## Results for lanthanum-doped crystals: change in volume per atom and distance to the site's neighbours

Below: change in volume per atom and distance to the site's neighbours for 8 lanthanum-doped crystals, as calculated with SevenNet-0+D3(BJ) in SevenNet.

```
crystal      crystal structure                                                             defect  change in volume (%)  mean distance to neighbours (Å)
MgZnO2                   P-4m2  La-doped, +2% biaxial strain in the (001) plane, cell of 32 atoms                   4.7                             2.28
MgZn3O4                     Cm                                         La-doped, cell of 32 atoms                   5.2                             2.26
BaSr7Ti8O24              Pm-3m                                         La-doped, cell of 40 atoms                   0.0                             2.72
ZrHf3O8                   Amm2                                         La-doped, cell of 24 atoms                   6.0                             2.35
SrC2                    I4/mmm                                         La-doped, cell of 24 atoms                  -1.4                             2.84
Zr2HfTiO8                P-42m                                         La-doped, cell of 24 atoms                   8.2                             2.46
BaSrNiWO6                F-43m                                         La-doped, cell of 40 atoms                  -0.9                             2.76
Hf3N4                    I-43d                                         La-doped, cell of 28 atoms                   4.1                             2.47
```

In most cases, a crystal with a larger distance to the site's neighbours showed a smaller change in volume per atom. La-doped Zr2HfTiO8 and La-doped MgZnO2 were one exception. Although La-doped Zr2HfTiO8 had the larger distance to the site's neighbours (2.46 Å, against 2.28 Å for La-doped MgZnO2), its change in volume per atom of 8.2 % was larger than the 4.7 % of La-doped MgZnO2.